We report here the band gap, ionisation energy and electron affinity of 7 sheets that contain selenium, as calculated at the LAK level in VASP. All calculations were carried out on structures relaxed beforehand with PBE+D3(BJ).

| crystal | form | band gap (eV) | ionisation energy (eV) | electron affinity (eV) |
|---|---|---|---|---|
| GaSe | parallel, Se over Se | 2.4 | 5.889 | 3.444 |
| Bi2TeSe2 | single layer | 1.8 | 6.188 | 4.423 |
| ZrHfSeS3 | 2 layers | 1.3 | 6.425 | 5.170 |
| HfSeS | 2 layers | 1.2 | 6.111 | 4.917 |
| MoSe2 | 4 layers | 1.1 | 5.098 | 4.046 |
| HfSe2 | 2 layers | 1.0 | 5.848 | 4.890 |
| ZrSn3Se8 | 2 layers | 0.8 | 6.367 | 5.604 |

The highest ionisation energy in the table is that of ZrHfSeS3 (6.425 eV), and the lowest is that of MoSe2 (5.098 eV). A larger electron affinity is, on the whole, accompanied by a higher ionisation energy. HfSeS and Bi2TeSe2 depart from this pattern: with 4.917 eV against 4.423 eV, HfSeS has the larger electron affinity, yet its ionisation energy of 6.111 eV is lower than the 6.188 eV found for Bi2TeSe2.